This page collects calculated values of maximum gap near the Fermi level and maximum atomic spin moment for 16 point defects in crystals that contain titanium. All calculations were carried out in the unnamed code with HSE06. The geometries were taken from an earlier relaxation performed with PBE.

```
crystal	crystal structure	defect	max. gap near the Fermi level (eV)	max. spin moment of an atom (μB)
TiZnO3	Pna2_1	Al-doped, cell of 40 atoms	3.9	0.453
Mg2TiGeO6	R3	F-doped, cell of 40 atoms	3.8	0.619
TiO2	Pbca	Sb-doped, cell of 48 atoms	3.5	0.121
BaSr2Ti3O9	P-3m1	Sb-doped, cell of 45 atoms	3.3	0.113
Zr3TiO8	I-42m	Nb-doped, cell of 48 atoms	3.3	0.446
TiSi2O6	C2	F-doped, cell of 36 atoms	3.1	0.587
BaTiO3	P6_3/mmc	In-doped, cell of 30 atoms	3.0	0.132
Ba3HfTi2O9	Pmm2	Ba vacancy (site 2 of 2), cell of 29 atoms	2.4	0.668
ZrTi3O8	C222	Ti vacancy (site 2 of 2), cell of 35 atoms	2.2	1.122
Ti3GeO8	P2/m	Ti vacancy (site 1 of 2), cell of 47 atoms	2.1	0.750
TiMn2SnO6	R3	Bi-doped, cell of 40 atoms	1.9	4.210
ZrHfTi2O8	Pmm2	In-doped, cell of 24 atoms	1.7	0.765
SrTiO3	R3m	Bi-doped, cell of 35 atoms	1.6	0.136
Zr2HfTiO8	Pm	Zr vacancy (site 1 of 2), cell of 23 atoms	1.5	0.904
ZrTi2Pb3O9	Cmm2	Sb-doped, cell of 30 atoms	1.5	0.114
TiPN3	Amm2	C-doped, cell of 30 atoms	1.3	0.307
```

The maximum gaps near the Fermi level and maximum atomic spin moments listed here do not follow each other in any evident way. The maximum atomic spin moments range from 0.113 μB for Sb-doped BaSr2Ti3O9 to 4.210 μB for Bi-doped TiMn2SnO6.